## Calculated change in volume per atom and substitution energy of germanium-doped crystals

For 12 germanium-doped crystals we calculated the change in volume per atom and substitution energy with PET-MAD-S 1.6 in UPET. The values are set out in the following table.

| crystal | crystal structure | defect | change in volume (%) | substitution energy (eV) |
|---|---|---|---|---|
| Al2BAs3 | P3m1 | Ge-doped, cell of 24 atoms | 0.121 | 1.9 |
| Nb3Al8 | C2/m | Ge-doped, cell of 33 atoms | −0.002 | 0.2 |
| B5As2P3 | Imm2 | Ge-doped, cell of 30 atoms | 1.104 | 2.1 |
| Al5Mo | R-3c | Ge-doped, cell of 36 atoms | 0.016 | 0.7 |
| AlGa2Sb2As | P2_1 | Ge-doped, cell of 24 atoms | 0.364 | 0.8 |
| NbAl10W | P312 | Ge-doped, cell of 36 atoms | 0.105 | 0.7 |
| Al4CuPt3 | R3 | Ge-doped, cell of 32 atoms | 0.489 | 1.9 |
| WSi2 | I4/mmm | Ge-doped, cell of 27 atoms | 2.115 | 5.1 |
| In6SbAs5 | Pm | Ge-doped, cell of 24 atoms | −0.004 | 1.3 |
| Al2AsP | Cm | Ge-doped, cell of 48 atoms | 0.286 | 2.1 |
| AlGa2As3 | I-4m2 | Ge-doped, cell of 30 atoms | 0.294 | 1.3 |
| Ti6Al16Ir7 | Fm-3m | Ge-doped, cell of 29 atoms | −0.068 | 0.3 |

There is a general tendency for the substitution energy to be higher where the change in volume per atom is larger. Ge-doped AlGa2Sb2As and Ge-doped Al2BAs3 are an exception: the change in volume per atom of Ge-doped AlGa2Sb2As is larger (0.364 % against 0.121 %), but its substitution energy of 0.8 eV is lower than that of Ge-doped Al2BAs3 (1.9 eV). Averaged over the 9 crystals that contain aluminium, the change in volume per atom is 0.178 %. For the others the mean is 1.072 %.